The following table gives electron affinity and minimum direct gap for 10 films with (100) faces. These are calculated values, obtained with the unnamed code at the HSE06 level. Before these calculations, all structures had been relaxed using PBEsol.

```
crystal,crystal structure,film,electron affinity (eV),minimum direct gap (eV)
Mg2SiSnN4(100),I-4,11.8 Å,5.127,0.58
PbO2(100),Pbcn,10.1 Å,7.686,1.01
Sr2SO3(100),–,"10 Å, S at the surface",2.704,3.25
BaSrCu2O3(100),–,"13 Å, Sr at the surface",1.713,3.28
Na3VO4(100),I-42m,12.5 Å,2.583,3.87
SrTiO3(100),I4/mcm,11.0 Å,3.214,4.10
LiGeBO4(100),I-4,6.8 Å,2.671,4.30
KLaHf2O6(100),I-42m,11.4 Å,1.590,5.27
Sr2ZrHfO6(100),I4/m,11.5 Å,1.632,5.32
SiO2(100),P4_12_12,7.5 Å,1.768,7.58
```

The minimum direct gap ranges from 0.58 eV for Mg2SiSnN4(100) to 7.58 eV for SiO2(100). Broadly, minimum direct gap and electron affinity move in opposite directions: where the minimum direct gap is larger, the electron affinity is usually smaller. Compare LiGeBO4(100) with BaSrCu2O3(100): minimum direct gap 4.30 eV against 3.28 eV, electron affinity 2.671 eV against 1.713 eV. Here the larger minimum direct gap comes with a larger electron affinity, contrary to the tendency.